## Net spin moments per atom of crystals of three elements

The table holds 11 crystals of three elements. It lists their net spin moments per atom. Quantum ESPRESSO 7.5 was used to compute these with LDA. A separate relaxation with rev-vdW-DF2 gave the crystal structures. The mean atomic mass is not a calculated result. It follows from the formula.

```
crystal	net moment per atom (μB)	mean atomic mass (u)
Fe2AsCl (P4mm)	1.174	55.52
FeRuCl6 (R3)	0.750	46.20
CrAsSe3 (C2/m)	0.533	72.77
Co2PF (R3m)	0.484	41.96
V2Ge2Te5 (P-3m1)	0.456	98.35
VMoSe4 (P-6m2)	0.111	77.13
ReWTe4 (P-6m2)	0.013	146.74
Re4Te5Se3 (P3m1)	0.000	134.98
ReMoS4 (P-6m2)	0.000	68.40
Ag2ReCl6 (R-3)	0.000	68.29
MnPS3 (C2/m)	0.000	36.42
```

No clear link between the mean atomic mass and the net spin moment per atom appears in this table. The mean net spin moment per atom is 0.003 μB for the 4 crystals that contain rhenium. It is 0.501 μB for the others.